For 9 crystals of four elements I computed the volume per atom and density of states near the Fermi level using PBEsol as implemented in VASP. The values are collected below. I did not calculate the mean atomic mass. It comes from the chemical formula alone.

```
crystal             mean atomic mass (u)  volume per atom (Å³)  DOS within 0.2 eV of the Fermi level (states/eV per atom)
Li2HfMoO4 (P-6m2)                   44.0                   9.6                                                        0.6
Al4Co2PtRu (Cmmm)                   65.2                  12.5                                                        0.4
YZr2InN4 (Cmmm)                     55.3                  12.5                                                        0.2
Cu5IrWMo (Amm2)                     98.7                  12.9                                                        0.6
TiTaAlC (P-6m2)                     67.0                  13.8                                                        0.3
Al2Ni6BiSb (Pmm2)                   73.7                  14.5                                                        0.5
Ta2WMoP4 (P3m1)                     95.7                  14.8                                                        0.4
Ba2TaPbO6 (P4/mmm)                  75.9                  15.3                                                        0.1
LuYAuOs (F-43m)                    162.8                  19.8                                                        0.5
```

Crystals with a higher mean atomic mass mostly have a larger volume per atom as well, though not without exceptions. Cu5IrWMo does not fit this: its mean atomic mass is higher than that of Al2Ni6BiSb (98.7 u against 73.7 u), yet its volume per atom is smaller (12.9 Å³ against 14.5 Å³). In this set the volume per atom is smallest for Li2HfMoO4 (9.6 Å³) and largest for LuYAuOs (19.8 Å³).